The table below lists the maximum shift of a host atom and defect formation energy I have calculated so far for 15 point defects in crystals that contain hafnium, using SevenNet-0+D3(BJ) in SevenNet.

| crystal | crystal structure | defect | max. shift of a host atom (Å) | defect formation energy (eV) |
|---|---|---|---|---|
| Rb2Hf2O5 | P4/mmm | Rb vacancy (8-fold site), cell of 35 atoms | 0.059 | 3.963 |
| Hf2BrN2Cl | R3m | N vacancy (site 2 of 2), cell of 23 atoms | 0.128 | 4.091 |
| Hf2TeSe3 | P2_1/m | Se vacancy (site 1 of 3), cell of 23 atoms | 0.181 | 3.292 |
| HfSnSe3S | P3m1 | S vacancy, cell of 23 atoms | 0.185 | 3.583 |
| HfO2 | P2_1/c | H interstitial, cell of 25 atoms | 0.186 | 1.488 |
| SrHfO3 | Pnma | Sr vacancy, cell of 39 atoms | 0.231 | 8.635 |
| HfSeS | P3m1 | Se vacancy, cell of 26 atoms | 0.231 | 2.692 |
| HfTiS4 | P-3m1 | Hf interstitial, cell of 25 atoms | 0.251 | -3.300 |
| ZrHfO4 | I4_1/a | O vacancy, cell of 23 atoms | 0.279 | 6.464 |
| Li2HfF6 | P-31m | F vacancy, cell of 26 atoms | 0.282 | 6.238 |
| HfGe2SnO8 | Cmm2 | H interstitial, cell of 25 atoms | 0.289 | 0.446 |
| Zr3HfO8 | I-42m | Zr interstitial, cell of 25 atoms | 0.377 | 3.839 |
| HfSi4GeN8 | I-4 | O interstitial, cell of 29 atoms | 0.451 | 0.561 |
| HfSnSe4 | P-3m1 | Sn vacancy, cell of 23 atoms | 1.076 | 2.611 |
| ZrHf3O8 | I-42m | Hf interstitial, cell of 25 atoms | 2.496 | 4.210 |

I find the largest maximum shift of a host atom for the Hf interstitial in ZrHf3O8, at 2.496 Å, and the smallest maximum shift of a host atom for the Rb vacancy in Rb2Hf2O5, at 0.059 Å. Knowing the defect formation energy of a crystal here tells me little about its maximum shift of a host atom. For the 3 entries that contain zirconium, I get a mean maximum shift of a host atom of 1.051 Å. The other crystals give a mean of 0.296 Å.